Tin vacancies: maximum gap near the Fermi level and maximum atomic spin moment

What follows is a table of 8 tin vacancies together with their maximum gap near the Fermi level and maximum atomic spin moment. The values are not measured but calculated, using PBE as implemented in GPAW 26.7.0. The geometries on which these values rest were obtained earlier by relaxation with PBEsol.

| crystal | crystal structure | defect | max. gap near the Fermi level (eV) | max. spin moment of an atom (μB) |
|---|---|---|---|---|
| Si2GeSn3N8 | Pm | Sn vacancy (site 2 of 3), cell of 27 atoms | 0.4 | 0.29 |
| GeSn3O8 | Pmmm | Sn vacancy (site 3 of 3), cell of 23 atoms | 1.1 | 0.31 |
| GeSnO4 | P-42_1m | Sn vacancy, cell of 23 atoms | 1.1 | 0.36 |
| SiGeSn2O8 | Cmm2 | Sn vacancy (site 1 of 2), cell of 23 atoms | 1.2 | 0.39 |
| SnO2 | P4_2/mnm | Sn vacancy, cell of 23 atoms | 1.2 | 0.41 |
| CdSnO3 | C2/m | Sn vacancy, cell of 29 atoms | 0.5 | 0.58 |
| Si2SnO6 | C2/c | Sn vacancy, cell of 35 atoms | 3.1 | 0.58 |
| CdSnF6 | R-3 | Sn vacancy, +1.2% biaxial strain in the (0001) plane, cell of 31 atoms | 1.9 | 0.74 |

The maximum gap near the Fermi level and the maximum atomic spin moment tend to go together: where the maximum gap near the Fermi level is larger, the maximum atomic spin moment is mostly larger as well. The tendency does not hold everywhere. Compared with the Sn vacancy in CdSnO3, the Sn vacancy in SiGeSn2O8 has the larger maximum gap near the Fermi level (1.2 eV against 0.5 eV) but a maximum atomic spin moment that is smaller, 0.39 μB against 0.58 μB.